**Table of maximum atomic spin moment, degree of spin polarisation near the Fermi level and density of states near the Fermi level for crystals of space group I4/mmm that contain nickel**

Using FLEUR MaX-R8.1, the maximum atomic spin moment, degree of spin polarisation near the Fermi level and density of states near the Fermi level of 11 crystals of space group I4/mmm that contain nickel were calculated with PW91. The results are tabulated below. The geometries used here were obtained from an earlier relaxation with PBEsol. Unlike the other columns, the mean atomic mass follows from the formula alone.

| crystal | mean atomic mass (u) | max. spin moment of an atom (μB) | degree of spin polarisation (%) | DOS within 0.2 eV of the Fermi level (states/eV per atom) |
|---|---|---|---|---|
| NdNi2Si2 | 64 | 3.1 | 74.64 | 3.30 |
| InCo2Ni | 73 | 1.4 | 72.60 | 1.28 |
| Ni3Cu | 60 | 0.5 | 65.94 | 1.19 |
| NiCu2Ru | 72 | 0.9 | 51.05 | 1.14 |
| Co2NiCu | 60 | 1.7 | 71.43 | 1.12 |
| Fe2CoNi | 57 | 2.5 | 28.99 | 1.10 |
| FeNi3 | 58 | 2.8 | 67.14 | 0.97 |
| CrNi3 | 57 | 1.3 | 36.90 | 0.93 |
| Fe4CoNi3 | 57 | 2.5 | 27.05 | 0.88 |
| Fe2Ni | 57 | 2.4 | 13.75 | 0.78 |
| Fe4Ni3Pt | 74 | 2.7 | 32.20 | 0.63 |

The maximum atomic spin moment ranges from 0.5 μB for Ni3Cu to 3.1 μB for NdNi2Si2. No clear relation between the maximum atomic spin moment and the density of states near the Fermi level is seen in this table.